The following table gives mean nearest-neighbour distance, elastic constant C12 and elastic constant C11 for 10 crystals with the fluorite structure. The values were obtained from r2SCAN calculations performed with GPAW. The values of mean atomic mass derive from the composition, not from the calculations.

| crystal | mean nearest-neighbour distance (Å) | C12 (GPa) | mean atomic mass (u) | C11 (GPa) |
|---|---|---|---|---|
| GeSn2 | 2.99 | 47.4 | 103 | 49.1 |
| BaCl2 | 3.18 | 21.3 | 69 | 55.7 |
| SrCl2 | 3.03 | 20.1 | 53 | 74.3 |
| PbCl2 | 3.03 | 26.3 | 93 | 75.4 |
| AuSb2 | 2.96 | 73.5 | 147 | 89.9 |
| CaCl2 | 2.90 | 17.1 | 37 | 96.8 |
| PtSn2 | 2.81 | 83.0 | 144 | 147.5 |
| CoGe2 | 2.43 | 117.8 | 68 | 191.7 |
| NiSi2 | 2.34 | 141.7 | 38 | 206.7 |
| IrSi2 | 2.46 | 186.5 | 83 | 212.9 |

A higher elastic constant C11 is, for the most part, accompanied by a smaller mean nearest-neighbour distance. The tendency does not hold for SrCl2 and GeSn2. Although SrCl2 has a higher elastic constant C11 (74.3 GPa, against 49.1 GPa for GeSn2), its mean nearest-neighbour distance of 3.03 Å is larger than the 2.99 Å of GeSn2. The mean nearest-neighbour distance increases monotonically along the series CaCl2 2.90 Å, SrCl2 3.03 Å, BaCl2 3.18 Å, in which only one element changes down its group.